# Computed outward shift of the neighbours and maximum shift of a host atom of point defects in crystals that contain tin

The following data cover 19 point defects in crystals that contain tin. For each, the table gives the outward shift of the neighbours and maximum shift of a host atom, calculated with MACE-MPA-0 in MACE.

```
crystal     crystal structure                                                                        defect  mean outward shift of neighbours (Å)  max. shift of a host atom (Å)
Co2AuSn                  Pmmm           Sn vacancy, +1% biaxial strain in the (100) plane, cell of 31 atoms                                -0.303                           0.95
Ge3SnTe3Se                 Pm                                    Ge vacancy (site 2 of 3), cell of 31 atoms                                 0.051                           0.46
Hf2GeSnO8                Immm                     O vacancy (next to 1 Ge, 1 Hf and 1 Sn), cell of 35 atoms                                 0.131                           0.41
Ge6SnC                   P3m1                                    Ge vacancy (site 4 of 6), cell of 31 atoms                                -0.339                           0.36
YAuSn                  P6_3mc                                                  Sn vacancy, cell of 35 atoms                                -0.103                           0.27
Si7Ge3Sn2                P3m1                                    Ge vacancy (site 2 of 3), cell of 35 atoms                                -0.007                           0.27
Al4SnO8                  C2/m                                    Al vacancy (4-fold site), cell of 25 atoms                                 0.182                           0.27
Na2CoSnO4                C2/m                                                  Co vacancy, cell of 31 atoms                                 0.207                           0.27
SiGe4SnPb2               Amm2                                           Pb-on-Si antisite, cell of 32 atoms                                 0.240                           0.26
SiSn                     Imm2                                           Sn-on-Si antisite, cell of 32 atoms                                 0.179                           0.23
SiSn3C4                 P-43m                                           Si-on-Sn antisite, cell of 32 atoms                                -0.223                           0.22
HfGeSn2O8                Immm                           O vacancy (next to 1 Ge and 2 Sn), cell of 23 atoms                                 0.048                           0.22
Ba2ZrSnO6              P4/mmm                                                  Ba vacancy, cell of 29 atoms                                 0.123                           0.20
Si3Sn                   P-4m2  Si-on-Sn antisite, +1.6% biaxial strain in the (001) plane, cell of 32 atoms                                -0.173                           0.17
Sn3Pb3Se5S               P3m1                                    Sn vacancy (site 1 of 3), cell of 35 atoms                                 0.085                           0.16
Si4GeSnN8                  Pm                             Ge-on-Si antisite (site 1 of 4), cell of 28 atoms                                 0.082                           0.09
CaSn2Pb                  P2/m                                    Sn vacancy (site 1 of 4), cell of 23 atoms                                -0.016                           0.07
InAg9SnSb                P4mm                          Ag vacancy (next to 8 Ag and 4 Sb), cell of 23 atoms                                -0.044                           0.07
Hf2Sn2SeS7                 Cm                              Se-on-S antisite (site 1 of 5), cell of 24 atoms                                 0.018                           0.06
```

The largest maximum shift of a host atom in the table belongs to the Sn vacancy in Co2AuSn (0.95 Å). The smallest maximum shift of a host atom belongs to the Se-on-S antisite in Hf2Sn2SeS7 (0.06 Å). The maximum shift of a host atom does not follow the outward shift of the neighbours in any clear way across the crystals listed.